The table that follows gives calculated values of effective electron mass and effective hole mass for 7 crystals that contain nitrogen. All calculations were run in SIESTA with PBEsol+D3(BJ).

| crystal | structure | electron mass (mₑ) | hole mass (mₑ) |
|---|---|---|---|
| Ga2InN3 | Cm | 0.11 | 0.289 |
| AlGa3In2N6 | Cm | 0.14 | 0.396 |
| CsLiSnN2 | P-4m2 | 0.22 | 1.407 |
| Ga3AlN4 | I-42m | 0.22 | 0.475 |
| Al2InN3 | Cm | 0.23 | 0.560 |
| SiGe2PbN4O2 | P1 | 0.44 | 1.720 |
| Si5SnN8 | Pm | 0.64 | 1.614 |

No crystal in the table exceeds SiGe2PbN4O2 in effective hole mass (1.720 mₑ), and none falls below Ga2InN3 (0.289 mₑ). Where the effective hole mass is larger, the effective electron mass is usually larger too. The tendency is not without exceptions. Thus CsLiSnN2 has a larger effective hole mass than Al2InN3 (1.407 mₑ against 0.560 mₑ), yet its effective electron mass is smaller: 0.22 mₑ compared with 0.23 mₑ. Taken together, the 3 crystals that contain gallium reach a mean effective hole mass of 0.387 mₑ. For the remaining crystals the mean is 1.325 mₑ.